Results for films with (100) faces: electron affinity, minimum direct gap and ionisation energy

The table lists the electron affinity, minimum direct gap and ionisation energy of 10 films with (100) faces, calculated with HSEsol in the unnamed code. Before the properties were calculated, each structure had been relaxed at the PBE level.

```json
[
  {"crystal": "TiSiO4(100)", "crystal structure": "Cmmm", "film": "15.7 Å", "electron affinity (eV)": 6.3, "minimum direct gap (eV)": 2.41, "ionisation energy (eV)": 8.749},
  {"crystal": "TiWO5(100)", "crystal structure": "Pmn2_1", "film": "7.6 Å", "electron affinity (eV)": 4.6, "minimum direct gap (eV)": 3.81, "ionisation energy (eV)": 8.089},
  {"crystal": "TaVO5(100)", "crystal structure": "Pmn2_1", "film": "5.6 Å", "electron affinity (eV)": 4.5, "minimum direct gap (eV)": 3.19, "ionisation energy (eV)": 7.518},
  {"crystal": "La4Se3N2(100)", "crystal structure": "Pnnm", "film": "7.2 Å", "electron affinity (eV)": 3.5, "minimum direct gap (eV)": 2.19, "ionisation energy (eV)": 5.670},
  {"crystal": "Si2SO3(100)", "crystal structure": "–", "film": "8 Å, S at the surface", "electron affinity (eV)": 3.4, "minimum direct gap (eV)": 2.50, "ionisation energy (eV)": 4.997},
  {"crystal": "SnPb4S5(100)", "crystal structure": "I4/mmm", "film": "8.5 Å", "electron affinity (eV)": 3.2, "minimum direct gap (eV)": 1.73, "ionisation energy (eV)": 4.909},
  {"crystal": "KAlF4(100)", "crystal structure": "–", "film": "7 Å, F at the surface", "electron affinity (eV)": 2.2, "minimum direct gap (eV)": 8.51, "ionisation energy (eV)": 10.742},
  {"crystal": "KAlBrF3(100)", "crystal structure": "–", "film": "7 Å, Br at the surface", "electron affinity (eV)": 2.2, "minimum direct gap (eV)": 5.69, "ionisation energy (eV)": 7.878},
  {"crystal": "KLaHf2O6(100)", "crystal structure": "Imm2", "film": "11.7 Å", "electron affinity (eV)": 1.7, "minimum direct gap (eV)": 5.32, "ionisation energy (eV)": 6.950},
  {"crystal": "KAlHF3(100)", "crystal structure": "–", "film": "7 Å, H at the surface", "electron affinity (eV)": 1.2, "minimum direct gap (eV)": 7.34, "ionisation energy (eV)": 8.127}
]
```

The minimum direct gap tended to be larger where the ionisation energy was higher, with some exceptions. The trend was broken by TiSiO4(100) and KLaHf2O6(100): although the ionisation energy was higher for TiSiO4(100) (8.749 eV) than for KLaHf2O6(100) (6.950 eV), the minimum direct gap of TiSiO4(100) was smaller, at 2.41 eV against 5.32 eV. The crystals TiWO5(100) and KAlHF3(100) had nearly the same ionisation energy (8.089 eV and 8.127 eV) but clearly different values of minimum direct gap (3.81 eV and 7.34 eV).